In UPET, we ran PET-OMat-S calculations on 7 crystals that contain gallium. The table holds the resulting Poisson's ratio, elastic constant C13, shear modulus and elastic constant C12.

```
crystal              Poisson's ratio  C13 (GPa)  shear modulus (GPa)  C12 (GPa)
LaGa5Pt (P4/mmm)                0.24         47                 44.9      21.63
Ga4In2Sb3As3 (P3m1)             0.26         23                 26.7      31.26
GaAuBi2 (P3m1)                  0.46         33                  3.3      32.77
Ga2InP3 (P6_3mc)                0.25         32                 39.5      43.74
GaP (wurtzite)                  0.24         31                 47.3      52.26
Ga2S3 (R-3c)                    0.37         47                 22.8      74.86
TiGa2Ag (I-4m2)                 0.40         72                 20.0     103.77
```

If you compare the Poisson's ratio and the shear modulus column, you will see that a higher Poisson's ratio mostly goes with a lower shear modulus. The shear modulus ranges from 3.3 GPa for GaAuBi2 to 47.3 GPa for GaP.